Record of band gap and electron affinity for films with (110) faces that contain germanium

For 9 films with (110) faces that contain germanium, the band gap and electron affinity were calculated with LDA using VASP. The results are tabulated below. Before these runs, the structures had been relaxed using PBEsol.

```
crystal        crystal structure              film  band gap (eV)  electron affinity (eV)
CdGeAs2(110)               I-42d             6.3 Å            0.3                     5.0
GePbSeS(110)              Pmn2_1             7.6 Å            0.6                     3.9
SiGe(110)            zinc blende  13.7 Å, H-capped            0.8                     3.7
GeSn(110)            zinc blende   6.5 Å, H-capped            0.8                     3.9
HfGeTe4(110)              Cmc2_1             3.8 Å            1.1                     4.1
GeSe2(110)                 I-42d            14.3 Å            1.3                     4.9
In2Ge2O7(110)               C2/m            15.7 Å            1.5                     6.2
GeSnO4(110)               I4_1md             4.6 Å            2.0                     6.5
SiGeO4(110)               I4_1md             8.6 Å            2.9                     5.9
```

A larger electron affinity tended to go with a larger band gap in this table. CdGeAs2(110) and SiGe(110) were one exception. Although CdGeAs2(110) had the larger electron affinity (5.0 eV, against 3.7 eV for SiGe(110)), its band gap of 0.3 eV was smaller than the 0.8 eV of SiGe(110). Averaged over the 3 crystals that contain oxygen, the electron affinity was 6.2 eV, against 4.2 eV for the rest.